### Table of mean nearest-neighbour distance and density for crystals of space group Pmm2

Calculated values of mean nearest-neighbour distance and density are tabulated for 7 crystals of space group Pmm2. The method is MACE-MPA-0 and the program MACE. Unlike the other columns, the mean atomic mass comes directly from the formula.

```
crystal      mean atomic mass (u)  mean nearest-neighbour distance (Å)  density (g/cm³)
Co5Re3                        107                               2.5145           14.217
Zr2Pt2Si3Ge                    91                               2.5806            8.950
InSbAsP                        86                               2.7202            6.093
FeNi2Pd                        70                               2.5479            9.325
InBSbP                         70                               2.2304            5.417
FeCo3                          58                               2.4932            8.621
YSc6AlN8                       31                               2.2224            4.453
```

The mean nearest-neighbour distance ranges from 2.2224 Å for YSc6AlN8 to 2.7202 Å for InSbAsP. There is a general tendency for the mean atomic mass to increase with the mean nearest-neighbour distance.

The tendency does not hold for InSbAsP and Co5Re3. Although InSbAsP has the larger mean nearest-neighbour distance of the two (2.7202 Å, 2.5145 Å), its mean atomic mass of 86 u is lower than the 107 u of Co5Re3. A similar mean nearest-neighbour distance need not mean a similar mean atomic mass: InBSbP and YSc6AlN8 have mean nearest-neighbour distances of 2.2304 Å and 2.2224 Å but mean atomic masses of 70 u and 31 u.